Crystals of space group Pm that contain sulfur: band gaps

For 8 crystals of space group Pm that contain sulfur, the band gaps were calculated with HSE06@PBE using GPAW. The results are given in the table. The calculations used crystal structures that had been relaxed with rev-vdW-DF2. The mean atomic mass is not a calculated result but follows directly from the chemical formula. Synthesizability is not addressed by calculations of this type, and some of these crystals are hypothetical.

```
crystal     mean atomic mass (u)  band gap (eV)
Pb8TeSe5S2                 140.3            0.6
SnPb7Se6S2                 131.7            0.5
Sn2Pb2Se3S                 115.1            1.1
WTeS                       114.5            1.0
Sn4Te2SeS                  105.1            0.7
HfPtSe2S2                   99.3            1.0
PtSnSe3S                    97.1            0.6
Ge8Te4Se3S                  85.0            0.7
```

Sorting the crystals by mean atomic mass does not produce any clear ordering in band gap.